Data on minimum direct gaps for crystals that contain fluorine

Listed below are 13 crystals that contain fluorine with their minimum direct gaps, as obtained from revPBE calculations in GPAW. Lattice parameters and atomic positions come from an earlier relaxation with PBEsol. The mean atomic mass derives from the composition alone and was not part of the calculations.

| crystal | structure | mean atomic mass (u) | minimum direct gap (eV) |
|---|---|---|---|
| LiF | rock salt | 13 | 9.322 |
| BaF2 | P-62m | 58 | 6.607 |
| SrClF | P4/nmm | 47 | 6.066 |
| Mg3ZnF8 | Cmmm | 24 | 6.035 |
| Ca3ZnF8 | Cmmm | 28 | 5.930 |
| CsNbF6 | R-3 | 42 | 5.705 |
| CsRbSnF6 | P3m1 | 50 | 5.585 |
| PbF2 | Pnma | 82 | 4.601 |
| CsBrF6 | R-3 | 41 | 4.071 |
| PbClF | P4/nmm | 87 | 3.584 |
| ZnCd3F8 | Cmmm | 46 | 3.023 |
| MnF2 | rutile | 31 | 2.367 |
| NiF2 | rutile | 32 | 1.478 |

No clear relation between minimum direct gap and mean atomic mass is seen in this table. The minimum direct gap is largest for LiF (9.322 eV) and smallest for NiF2 (1.478 eV).